This table holds calculated values, not measured ones: the formation energies of 14 crystals that contain carbon, obtained with SevenNet-0 in SevenNet. I did not calculate the mean atomic mass. It comes directly from the chemical formula.

```
crystal   structure  mean atomic mass (u)  formation energy (eV/atom)
Si2SnCO8      P-4m2                 26.24                      −1.794
LaLuCO          R3m                 85.47                      −1.659
Hf3CN2         C2/m                 95.92                      −1.578
Ti3CN2        P-3m1                 30.60                      −1.518
Zr2NbCN2      P-3m1                 52.56                      −1.206
Ta6CN2        P-31m                125.08                      −0.807
TiTaSiC         R3m                 67.23                      −0.767
Ta5MoC6        C2/m                 89.40                      −0.519
TiWC2         P-6m2                 63.93                      −0.328
Ta2CrC3        Immm                 74.99                      −0.326
V2W3C5        P-6m2                 71.35                      −0.221
WMoC2          Imm2                 75.95                      −0.086
Si4GeC3       P-43m                 27.63                       0.088
TiSnPbC        P3m1                 96.45                       0.689
```

The mean atomic mass and the formation energy do not appear to be related in any clear way here.